Gap between filled and empty levels and maximum atomic spin moment computed for point defects in crystals that contain nitrogen

We calculate the gap between filled and empty levels and maximum atomic spin moment of 8 point defects in crystals that contain nitrogen with LDA in VASP, and the following table reports the results. All structures enter these calculations after a prior relaxation with PBEsol.

| crystal | crystal structure | defect | gap between filled and empty levels (eV) | max. spin moment of an atom (μB) |
|---|---|---|---|---|
| SiGe5N8 | Pm | Ge vacancy (site 3 of 5), cell of 27 atoms | 0.00 | 0.728 |
| Si2GeN4 | Cc | Ge vacancy, cell of 27 atoms | 0.00 | 0.470 |
| LiH2N | I-4 | 25% C | 0.61 | 0.389 |
| Ge3N4 | P6_3/m | C-doped, cell of 42 atoms | 0.48 | 0.355 |
| MgSiN2 | I-42d | Mg vacancy, cell of 31 atoms | 0.03 | 0.300 |
| Li3N | P6/mmm | Li vacancy (2-fold site), cell of 31 atoms | 0.00 | 0.247 |
| NaNO3 | R-3c | 12.5% Ge | 0.07 | 0.164 |
| ScAl2N3 | P6_3mc | Hg-doped, cell of 36 atoms | 0.00 | 0.153 |

The mean gap between filled and empty levels is 0.01 eV among the 3 crystals that contain silicon and 0.23 eV among the others. The gap between filled and empty levels does not follow the maximum atomic spin moment in any evident way here.